# Effective hole mass and effective electron mass of sheets that contain sulfur

The table below lists the effective hole mass and effective electron mass of 13 sheets that contain sulfur. I calculated all values with GLLB-SC in GPAW 26.7.0. The crystal structures come from an earlier relaxation with PBEsol.

```
crystal,hole mass (mₑ),electron mass (mₑ)
Ga3Sb3TeSe6S2,0.398,0.353
HgSbSeS2,0.574,0.404
HgSbS3,1.032,0.480
GeS,0.217,0.190
Bi4Te3S3,0.286,0.169
HgSbSe2S,0.318,0.268
Sb2As2Te2SeS3,0.274,0.304
PbS,0.191,0.176
Hg2Sb2Se5S,0.321,0.218
Mo4TeSeS6,0.620,0.592
ZrHfS4,0.301,0.454
Pb3SO6,1.394,0.598
GaSbSe2S,0.457,0.371
```

Of all entries, Pb3SO6 has the largest effective hole mass, at 1.394 mₑ, and PbS the smallest, at 0.191 mₑ. A larger effective electron mass tends to come with a larger effective hole mass here, although the pattern is not strict. There are exceptions, such as ZrHfS4 and Ga3Sb3TeSe6S2: ZrHfS4 has the larger effective electron mass (0.454 mₑ against 0.353 mₑ), yet its effective hole mass is smaller (0.301 mₑ against 0.398 mₑ). The effective electron mass of Mo4TeSeS6 (0.592 mₑ) is close to that of Pb3SO6 (0.598 mₑ). Their effective hole masses, 0.620 mₑ and 1.394 mₑ, differ clearly.